**Crystals of space group Pmma: volume per atom and density**

The table below lists the volume per atom and density of 15 crystals of space group Pmma, as calculated with PET-OMat-S in UPET. Of the quantities listed, only the mean atomic mass is independent of the calculations, since it is fixed by the formula.

| crystal | volume per atom (Å³) | density (g/cm³) | mean atomic mass (u) |
|---|---|---|---|
| IrW | 15.19 | 20.555 | 188.0 |
| RhW | 14.93 | 15.945 | 143.4 |
| CoW | 13.15 | 15.327 | 121.4 |
| CuW | 14.11 | 14.557 | 123.7 |
| ZrHfN2 | 11.94 | 10.354 | 74.4 |
| Al2CoIr | 13.20 | 9.596 | 76.3 |
| InAg | 21.21 | 8.718 | 111.3 |
| Ni3PdSiGe | 12.55 | 8.448 | 63.9 |
| In4Bi3Sb | 30.93 | 8.106 | 151.0 |
| YInCo2 | 17.95 | 7.438 | 80.4 |
| CoNiP2 | 12.21 | 6.107 | 44.9 |
| WMoO6 | 14.32 | 5.447 | 47.0 |
| MgCd | 21.57 | 5.262 | 68.4 |
| SiGe | 21.95 | 3.810 | 50.4 |
| SiGeO4 | 19.16 | 2.378 | 27.5 |

Of the crystals listed, IrW has the highest density, at 20.555 g/cm³, and SiGeO4 the lowest density, at 2.378 g/cm³. Crystals with a higher density tend, on the whole, to have a higher mean atomic mass as well. One departure concerns ZrHfN2 and In4Bi3Sb. With a density of 10.354 g/cm³, ZrHfN2 exceeds In4Bi3Sb (8.106 g/cm³), while its mean atomic mass, at 74.4 u, is lower than that of In4Bi3Sb, at 151.0 u. It may appear surprising that In4Bi3Sb is less dense than ZrHfN2 while having heavier atoms. The explanation lies in the volume per atom, which is 30.93 Å³ for In4Bi3Sb and 11.94 Å³ for ZrHfN2. As density is mass over volume per atom, this difference fully accounts for the result. In the series CoW 15.327 g/cm³, RhW 15.945 g/cm³, IrW 20.555 g/cm³, a single element is replaced by the next one down its group, and the density rises at each step. The 5 crystals that contain tungsten have a mean density of 14.366 g/cm³, compared with 7.022 g/cm³ for the remainder.